The table below lists the elastic constant C11, elastic constant C12 and lattice parameter a of 14 crystals of the Cu3Au type, calculated with PBEsol in Quantum ESPRESSO.

| crystal | C11 (GPa) | C12 (GPa) | a (Å) |
|---|---|---|---|
| In3Pd | 97 | 66 | 4.345 |
| Ba3Ca | 9 | 10 | 6.008 |
| MgCd3 | 80 | 45 | 4.355 |
| TaPd3 | 320 | 193 | 3.918 |
| Ag3As | 142 | 100 | 4.083 |
| CuAg3 | 158 | 116 | 3.949 |
| NiHg3 | 118 | 93 | 4.165 |
| Ni3Ge | 318 | 172 | 3.523 |
| ZrCd3 | 115 | 79 | 4.345 |
| InAg3 | 121 | 97 | 4.139 |
| LaSn3 | 94 | 49 | 4.731 |
| Ru3Mo | 482 | 250 | 3.807 |
| AlAu3 | 185 | 150 | 4.037 |
| Ag3Pt | 181 | 138 | 4.010 |

The lattice parameter a ranged from 3.523 Å for Ni3Ge to 6.008 Å for Ba3Ca. A higher elastic constant C12 mostly went together with a smaller lattice parameter a. AlAu3 and CuAg3 went against this trend. AlAu3 had the higher elastic constant C12 of the two (150 GPa against 116 GPa), yet its lattice parameter a was larger: 4.037 Å against 3.949 Å.